# Table of effective electron mass, minimum direct gap and effective hole mass for crystals that contain germanium

For 15 crystals that contain germanium, I calculated the effective electron mass, minimum direct gap and effective hole mass with PBE as implemented in CP2K 2026.2. The results are collected in the following table. The structures used here are those obtained from an earlier relaxation with r2SCAN. I derived the mean atomic mass from the chemical formula, not from the calculations.

| crystal | structure | electron mass (mₑ) | minimum direct gap (eV) | mean atomic mass (u) | hole mass (mₑ) |
|---|---|---|---|---|---|
| Ti2ZnGeO6 | R3 | 1.85 | 1.87 | 33.0 | 5.859 |
| SiGeSnO6 | P1 | 0.48 | 3.26 | 35.0 | 3.518 |
| Zr2Hf4SiGeO16 | P-4m2 | 0.55 | 3.94 | 52.2 | 3.217 |
| Si2GeSnO8 | P3 | 0.62 | 3.65 | 31.3 | 2.395 |
| Si2GePbO8 | P3m1 | 0.63 | 1.34 | 38.7 | 2.368 |
| Si2GeO6 | C2/c | 0.52 | 3.75 | 25.0 | 2.243 |
| Mg2SiGeO6 | R3 | 0.40 | 4.89 | 24.5 | 2.145 |
| Zr3GeO8 | Pmmm | 0.35 | 1.29 | 39.5 | 2.138 |
| Mg2GeSnO6 | R3 | 0.31 | 3.41 | 33.6 | 1.927 |
| ZrGeO4 | Pmmn | 0.28 | 1.12 | 38.0 | 1.794 |
| HfSi2GeO8 | P3m1 | 0.63 | 4.07 | 36.3 | 1.746 |
| SiGeSn2O8 | Imm2 | 0.24 | 1.75 | 38.8 | 1.434 |
| Zn4SiGeO8 | P3m1 | 0.29 | 1.95 | 35.0 | 1.334 |
| SiGe3O8 | P2 | 0.27 | 2.52 | 31.2 | 0.929 |
| Ge2SnTe2Se | P3m1 | 0.29 | 0.56 | 99.7 | 0.223 |

Of the crystals in the table, Ti2ZnGeO6 has the largest effective hole mass (5.859 mₑ) and Ge2SnTe2Se the smallest (0.223 mₑ). Looking at the effective hole masses and effective electron masses together, a larger effective hole mass is mostly accompanied by a larger effective electron mass.

For SiGeSnO6 and HfSi2GeO8, the trend is reversed: SiGeSnO6 has the larger effective hole mass of the two (3.518 mₑ and 1.746 mₑ), but the effective electron mass of SiGeSnO6 (0.48 mₑ) is smaller than that of HfSi2GeO8 (0.63 mₑ). Likewise, SiGeSn2O8 does not follow the trend when compared with Ge2SnTe2Se. With an effective hole mass of 1.434 mₑ, SiGeSn2O8 exceeds the 0.223 mₑ of Ge2SnTe2Se, while its effective electron mass (0.24 mₑ) is smaller than the 0.29 mₑ found for Ge2SnTe2Se.